The Debye temperature and formation energy of crystals that contain lead

For 14 crystals that contain lead, the Debye temperature and formation energy were calculated with PET-MAD-S 1.6 using UPET, and the results are collected in the following table.

\begin{tabular}{lrrr}
\hline
crystal & structure & elastic Debye temperature (K) & formation energy (eV/atom) \\
\hline
AuPb4 & Ccce & 88 & -0.06 \\
Sr2Pb2Bi2AsCl3 & Cm & 136 & -1.24 \\
Zn2Pb3Te4Se & C2/m & 154 & -0.45 \\
CdSnPbTe3 & P3m1 & 161 & -0.41 \\
CdPb2Se3 & P-3m1 & 180 & -0.67 \\
Li4PbSe2I2 & P4/mmm & 184 & -1.19 \\
SnPb4Se5 & I4/mmm & 186 & -0.63 \\
MgPbTeSe & R3m & 209 & -0.87 \\
SnPb6S7 & R-3m & 219 & -0.67 \\
Ge5Pb & I-4m2 & 243 & 0.12 \\
CdSn2PbS4 & P4/mmm & 246 & -0.54 \\
Si4Ge3Sn2Pb & Pm & 284 & 0.18 \\
Si3Ge5SnPb & P1 & 305 & 0.09 \\
MgPbS2 & R-3m & 305 & -1.16 \\
\hline
\end{tabular}

At one end of the range lies Si4Ge3Sn2Pb, with a formation energy of 0.18 eV/atom. At the other lies Sr2Pb2Bi2AsCl3, with -1.24 eV/atom. No clear relation between formation energy and Debye temperature appears in this table. Taken on their own, the 3 crystals that contain germanium give a mean formation energy of 0.13 eV/atom, against -0.72 eV/atom for the rest.